Here are the calculated formation energy, density and volume per atom for 17 crystals of three elements, obtained with AM05 in VASP.

```
crystal      structure  formation energy (eV/atom)  density (g/cm³)  volume per atom (Å³)
HfNb2N3          P-3m1                      -1.373            10.51                 10.70
ZrHf3Se8         P-42m                      -1.030             7.57                 23.00
ThGeTe          I4/mmm                      -1.013             9.13                 26.22
ZrNi2Si2        I4/mmm                      -0.924             6.58                 13.37
Hf2AlC            R-3m                      -0.695            10.15                 16.20
Cd3Te2Se          P3m1                      -0.455             5.71                 32.56
KNa2Sb         Heusler                      -0.395             2.95                 29.07
V6OsGe            Pm-3                      -0.359             8.99                 13.12
MgSiAs2          I-42d                      -0.279             3.58                 23.47
Ga2GeS           I-42d                      -0.274             4.60                 22.03
CdIrSi3           I4mm                      -0.189             8.01                 16.12
NbPSe4            Cmmm                      -0.179             5.39                 22.59
TaNb2C3            R32                      -0.151             9.78                 11.39
VNi2Sb         Heusler                      -0.096             9.05                 13.31
In4NiCu7         P-3m1                       0.014             9.30                 14.32
FeNiSb    half-Heusler                       0.039             8.24                 15.88
Mg4GaRe          F-43m                       0.680             5.45                 17.95
```

Crystals with a higher density mostly have a smaller volume per atom, though not without exceptions. Not every pair follows the tendency. ThGeTe has a higher density than ZrNi2Si2 (9.13 g/cm³ against 6.58 g/cm³), yet its volume per atom of 26.22 Å³ is larger than the 13.37 Å³ of ZrNi2Si2. The relation used here: density equals mean atomic mass divided by volume per atom. With the mass in u and the volume in Å³, a factor of 1.6605 converts the result to g/cm³. The density is highest for HfNb2N3 (10.51 g/cm³) and lowest for KNa2Sb (2.95 g/cm³).